Summary of effective electron mass, Young's modulus and bulk modulus across crystals that contain aluminium

I've put the effective electron mass, Young's modulus and bulk modulus of 7 crystals that contain aluminium into the table below. The figures come from r2SCAN calculations run in VASP.

```
crystal,structure,electron mass (mₑ),Young's modulus (GPa),bulk modulus (GPa)
LaAlO3,cubic perovskite,0.544,345,213
GaAlN2,Cm,0.256,303,204
Al4SeC2S,I-4,0.316,179,116
AlGa2As2P,Imm2,0.123,123,79
Al3GaSbAs3,Pm,0.115,102,69
Al3GaSb3As,Pm,0.195,87,59
InAlSb2,I-42d,0.062,69,50
```

The effective electron mass ranges from 0.062 mₑ for InAlSb2 up to 0.544 mₑ for LaAlO3. The table suggests that the Young's modulus tends to be higher in crystals whose effective electron mass is larger, at least as a rule. Al4SeC2S goes against this: its effective electron mass is larger than that of GaAlN2 (0.316 mₑ against 0.256 mₑ), yet its Young's modulus is lower (179 GPa against 303 GPa). Averaged over the 3 crystals that contain antimony, the effective electron mass is 0.124 mₑ. For the others it is 0.310 mₑ.

These results don't show whether each crystal can be made, and a few of them have only ever existed on paper.